Using GPAW 26.7.0 with MS2, we computed the effective hole mass and band gap of 13 crystals that contain zinc, and the table reports the results. Prior to these calculations, the structures were relaxed with PBEsol. Only the mean atomic mass is not a computed quantity here, as it is determined by the formula.

| crystal | structure | mean atomic mass (u) | hole mass (mₑ) | band gap (eV) |
|---|---|---|---|---|
| MgZn8CdO10 | P3m1 | 41.0 | 0.75 | 0.32 |
| Zn5PbS6 | P3m1 | 60.5 | 0.57 | 0.62 |
| Zn5HgS6 | P3m1 | 60.0 | 0.58 | 1.33 |
| MgZn3O4 | P-43m | 35.6 | 0.62 | 1.35 |
| ZnCdSn2O6 | R3 | 51.1 | 2.51 | 1.47 |
| MgZn2O3 | I-4m2 | 33.8 | 0.70 | 1.48 |
| CaZn3O4 | P-43m | 37.5 | 0.85 | 1.51 |
| MgZnGe2O4 | Pm | 37.4 | 3.90 | 1.95 |
| Zn2SeS | Cm | 60.4 | 0.40 | 2.06 |
| MgZnSe2 | P3m1 | 61.9 | 0.39 | 2.11 |
| MgZn2Se3 | I-4m2 | 65.3 | 0.37 | 2.13 |
| Mg2ZnO3 | I4/mmm | 27.0 | 0.83 | 2.53 |
| MgZn2S3 | I-4m2 | 41.9 | 0.51 | 2.95 |

As a rule, though not without exceptions, the crystals with the higher mean atomic masses show the smaller effective hole masses. An example that departs from the trend is ZnCdSn2O6. Its mean atomic mass of 51.1 u lies above the 35.6 u of MgZn3O4, yet its effective hole mass is larger: 2.51 mₑ against 0.62 mₑ. In the series MgZn2O3 0.70 mₑ, MgZn2S3 0.51 mₑ, MgZn2Se3 0.37 mₑ, only one element changes, moving down a group of the periodic table, and the effective hole mass falls at each step.